All entries are calculated values: the lattice parameter a, elastic constant C13 and Young's modulus of 7 crystals of space group I-4m2 that contain phosphorus, computed with PET-OMAD-S+D3(BJ) using UPET 0.3.1.

```
crystal	a (Å)	C13 (GPa)	Young's modulus (GPa)
In5SbAs2P2	4.25	49.8	65
Al5SbAs2P2	3.97	58.7	91
AlGa2As2P	3.92	58.8	98
Al5As2P3	3.89	63.9	101
Ga4InP5	3.86	63.2	105
AlGa2P3	3.82	65.8	112
B5SbAs2P2	3.34	83.6	256
```

Among these crystals, In5SbAs2P2 has the largest lattice parameter a (4.25 Å) and B5SbAs2P2 the smallest lattice parameter a (3.34 Å). Sorting the crystals by Young's modulus gives exactly the reverse of the order obtained by sorting them by lattice parameter a.